## Point defects in crystals that contain indium, calculated gap between filled and empty levels and distance to the site's neighbours

The table below lists the gap between filled and empty levels and distance to the site's neighbours of 9 point defects in crystals that contain indium, calculated with HSE06 in the unnamed code.

| crystal | crystal structure | defect | gap between filled and empty levels (eV) | mean distance to neighbours (Å) |
|---|---|---|---|---|
| InS | Pnnm | 6.25% Te | 0.0 | 2.82 |
| In2GeTe | I-42d | Sb-doped, cell of 32 atoms | 0.0 | 2.83 |
| In2Ag2Se3S | C2 | Cd-doped, cell of 32 atoms | 0.0 | 2.62 |
| GaInCuAgSe4 | I-4 | Cd-doped, cell of 32 atoms | 0.0 | 2.66 |
| AgInTe2 | I-42d | Sb-doped, cell of 32 atoms | 0.3 | 2.81 |
| CuInS2 | I-42d | W-doped, cell of 40 atoms | 0.3 | 2.32 |
| In2S3 | R-3c | Fe-doped, cell of 40 atoms | 1.6 | 2.51 |
| InCuO2 | R-3m | 6.25% S | 1.7 | 2.00 |
| CrIn2TeO8 | Cmmm | F-doped, cell of 24 atoms | 2.0 | 2.00 |

Averaged over the 3 crystals that contain silver, the distance to the site's neighbours was 2.70 Å. For the remaining crystals the mean was 2.41 Å. There was a general trend in the table for the gap between filled and empty levels to be smaller when the distance to the site's neighbours was larger. The trend did not hold for Sb-doped AgInTe2 and Cd-doped In2Ag2Se3S: Sb-doped AgInTe2 had the larger distance to the site's neighbours (2.81 Å, against 2.62 Å for Cd-doped In2Ag2Se3S), but its gap between filled and empty levels, 0.3 eV, was larger than that of Cd-doped In2Ag2Se3S, 0.0 eV.